# Table of mean nearest-neighbour distance and density: crystals that contain tin

For 12 crystals that contain tin, the mean nearest-neighbour distance and density were calculated with PET-OMat-S using UPET, and the table gives the results. Unlike the other columns, the mean atomic mass follows directly from the formula.

```
crystal          structure  mean nearest-neighbour distance (Å)  mean atomic mass (u)  density (g/cm³)
Zr2Si2GeSnN8            Pm                               1.8627                  38.7            4.554
Li2Sn         antifluorite                               2.8348                  44.2            3.139
ZrSnO4                Pnc2                               2.0535                  45.7            6.030
HfSn3S8               R-3m                               2.5845                  65.9            4.529
SrScSi2Sn2            Amm2                               2.8996                  71.0            4.948
BeCu2SnSe4             I-4                               2.3499                  71.3            5.364
Sn2SeS              P4/mmm                               2.9762                  87.1            5.483
LiScAuSn             F-43m                               2.9044                  91.9            8.091
GaSn3                Fm-3m                               3.2311                 106.5            6.808
Ag5AuSn2              Pmm2                               2.9615                 121.7           10.401
SnPbTeSe            P4/mmm                               3.1652                 133.1            6.941
LaSnPb2             P4/mmm                               3.4696                 168.0            9.325
```

- In most pairs, the crystal with the higher mean atomic mass also has the higher density.
- The tendency fails for SrScSi2Sn2 and ZrSnO4. Although SrScSi2Sn2 has the higher mean atomic mass, 71.0 u against 45.7 u, its density of 4.948 g/cm³ is lower than the 6.030 g/cm³ of ZrSnO4.
- SrScSi2Sn2 is less dense than ZrSnO4 although its atoms are heavier. The reason is volume: each atom of SrScSi2Sn2 occupies 23.837 Å³, against 12.573 Å³ for ZrSnO4. Since density is mean atomic mass over volume per atom, the extra volume outweighs the extra mass.
- Ag5AuSn2 has the highest density, 10.401 g/cm³, while Li2Sn has the lowest, 3.139 g/cm³.